Using UPET at the PET-MAD-S 1.6 level, the bulk modulus, transverse speed of sound and maximum zone-centre phonon frequency without LO shift were worked out for 11 crystals of space group C2/m, as the table shows.

| crystal | bulk modulus (GPa) | transverse speed of sound (km/s) | max. phonon at Γ, no LO shift (cm⁻¹) |
|---|---|---|---|
| Cd2P2O7 | 118.0 | 3.023 | 1068 |
| Hf5NbC6 | 232.2 | 3.811 | 674 |
| Sc4AlN5 | 205.7 | 6.186 | 668 |
| Hf2Ta3C5 | 242.5 | 3.290 | 613 |
| WMo5N6 | 297.9 | 3.979 | 574 |
| Cd3Os4Si3 | 179.4 | 2.394 | 403 |
| NbWSi4 | 175.0 | 4.531 | 389 |
| Al2CuRh | 135.6 | 2.773 | 380 |
| Sr3CdF8 | 80.9 | 2.444 | 355 |
| Cu5AuSn6 | 83.8 | 1.782 | 220 |
| CdPb5Te6 | 39.2 | 1.543 | 113 |

Where the maximum zone-centre phonon frequency without LO shift was higher, the transverse speed of sound was usually higher too. One exception was Cd2P2O7 compared with NbWSi4. Its maximum zone-centre phonon frequency without LO shift was higher, at 1068 cm⁻¹ versus 389 cm⁻¹, but its transverse speed of sound, at 3.023 km/s, was lower than the 4.531 km/s of NbWSi4. The highest maximum zone-centre phonon frequency without LO shift belonged to Cd2P2O7 (1068 cm⁻¹), the lowest to CdPb5Te6 (113 cm⁻¹).